### Calculated minimum direct gap and Poisson's ratio of crystals of three elements

The table below holds the minimum direct gap and Poisson's ratio of 14 crystals of three elements. All values were calculated with PBEsol in VASP.

```
crystal      structure  minimum direct gap (eV)  Poisson's ratio
Ca2BiI            P3m1                    1.478           0.4079
Cu3AgI4          P-43m                    1.087           0.3703
ZnGeO3            R-3c                    1.286           0.3642
Zr3Sn3N8          R-3m                    1.757           0.3279
KAuF6             R-3m                    2.160           0.3212
KAsF6             R-3m                    4.979           0.3134
KTaO3             Cmmm                    2.750           0.3045
TiFeTe    half-Heusler                    1.504           0.2855
Pb3SeS2          P-3m1                    0.187           0.2664
Pb3TeSe2         P-3m1                    0.345           0.2589
Pb4Te3Se        P4/mmm                    0.237           0.2538
Ga4InP5            I-4                    1.507           0.2514
Li6NCl3          P-3m1                    2.150           0.2113
CsBe4P3         P4/mmm                    0.751           0.1898
```

- In the table, the highest Poisson's ratio belongs to Ca2BiI (0.4079) and the lowest Poisson's ratio to CsBe4P3 (0.1898).
- Across these crystals, the minimum direct gap gives no clear indication of the Poisson's ratio.
- KAuF6 and Li6NCl3 have nearly the same minimum direct gap, 2.160 eV and 2.150 eV, but clearly different values of Poisson's ratio, 0.3212 and 0.2113.